# Crystals that contain carbon: densities of states near the Fermi level

This table covers 16 crystals that contain carbon. Its columns hold the densities of states near the Fermi level, which we obtain from MS2 calculations in GPAW 26.7.0. r2SCAN supplies the relaxed structures on which these calculations rest. Unlike the other columns, the mean atomic mass is not a calculated result but follows from the formula.

| crystal | DOS within 0.2 eV of the Fermi level (states/eV per atom) | mean atomic mass (u) |
|---|---|---|
| WSiC2 (Pmc2_1) | 0.29 | 58.99 |
| ZrHfC2 (R-3m) | 0.14 | 73.43 |
| WSiC2 (P6_3mc) | 0.34 | 58.99 |
| Ta3SiC4 (P-43m) | 0.53 | 77.37 |
| HfTaC2 (R-3m) | 0.27 | 95.87 |
| MoSi3C4 (P3m1) | 0.21 | 28.53 |
| Ta3VC4 (Pm-3m) | 0.44 | 80.23 |
| WSi3C4 (P3m1) | 0.26 | 39.52 |
| RuWCN (P3m1) | 0.46 | 77.73 |
| Ta3Nb3C2N (P3) | 0.33 | 95.51 |
| WCS (C2/m) | 0.39 | 75.97 |
| TiC (rock salt) | 0.13 | 29.94 |
| Ge3C (P6_3mc) | 0.14 | 57.48 |
| Si5C3 (Cm) | 0.09 | 22.06 |
| Si7C (Amm2) | 0.04 | 26.08 |
| MoSiC2 (P6_3mc) | 0.31 | 37.01 |

Where the mean atomic mass is higher, the density of states near the Fermi level tends to be higher too. ZrHfC2 and MoSiC2 break the tendency. The mean atomic mass is higher for ZrHfC2 (73.43 u, against 37.01 u), while the density of states near the Fermi level is lower for ZrHfC2 (0.14 states/eV per atom, against 0.31 states/eV per atom). Likewise, HfTaC2 has a higher mean atomic mass than WCS (95.87 u against 75.97 u), and still its density of states near the Fermi level of 0.27 states/eV per atom is lower than the 0.39 states/eV per atom we compute for WCS.